Properties of crystals of space group R3m that contain fluorine: formation energy, band gap and lattice parameter a

The table lists the formation energy, band gap and lattice parameter a of 9 crystals of space group R3m that contain fluorine, as calculated with PBE+D3(BJ) in VASP 6.6.1.

```
crystal,formation energy (eV/atom),band gap (eV),a (Å)
NaYI2F2,-2.49,0.6,4.14
LiInH2F2,-1.22,2.1,3.90
LiYH2F2,-1.98,3.5,3.79
LiLaH2F2,-2.08,2.6,3.78
LiScH2F2,-1.90,3.0,3.56
LuCuH2F2,-1.44,1.3,3.49
LuAgNF,-1.55,0.6,3.44
InAuNF,-0.10,0.0,3.34
NaAsNF,-0.96,1.5,3.12
```

The largest lattice parameter a in the table is found for NaYI2F2 (4.14 Å), the smallest for NaAsNF (3.12 Å). Where the formation energy is higher, the lattice parameter a is usually smaller. An exception is seen for LiInH2F2 and LiScH2F2: LiInH2F2 has the higher formation energy of the two (-1.22 eV/atom against -1.90 eV/atom), yet its lattice parameter a is larger (3.90 Å against 3.56 Å). No monotonic trend in lattice parameter a is found down the group in the series LiScH2F2 3.56 Å, LiYH2F2 3.79 Å, LiLaH2F2 3.78 Å, in which only one element is varied.